### Worked example: the formation energy and mean nearest-neighbour distance of crystals of three elements

The following table gives calculated values for the formation energy and mean nearest-neighbour distance of 7 crystals of three elements. The calculations were carried out in the unnamed code with PBE. The mean atomic mass is included for comparison. It is fixed by the formula and is not a computed result.

| crystal | structure | formation energy (eV/atom) | mean nearest-neighbour distance (Å) | mean atomic mass (u) |
|---|---|---|---|---|
| AlGa5As6 | P31m | -0.3621 | 2.48 | 68.76 |
| ZnSiP2 | Ama2 | -0.2676 | 2.27 | 38.85 |
| LuAl7Au3 | R-3c | -0.4946 | 2.65 | 86.80 |
| WMoO6 | P2_1/m | -2.0432 | 1.82 | 46.97 |
| LaOs4Sb12 | Im-3 | -0.1775 | 2.70 | 138.88 |
| MnCrP2 | P-3m1 | -0.5107 | 2.31 | 42.22 |
| SnTeO5 | Pnma | -0.8931 | 1.86 | 46.62 |

In most cases, a crystal whose formation energy is higher also has a mean nearest-neighbour distance that is larger. The trend does not hold for ZnSiP2 and LuAl7Au3. Although the formation energy of ZnSiP2 is higher (-0.2676 eV/atom compared with -0.4946 eV/atom), its mean nearest-neighbour distance of 2.27 Å is smaller than the 2.65 Å of LuAl7Au3. Among these crystals, the formation energy is highest for LaOs4Sb12 and lowest for WMoO6, with values of -0.1775 eV/atom and -2.0432 eV/atom respectively.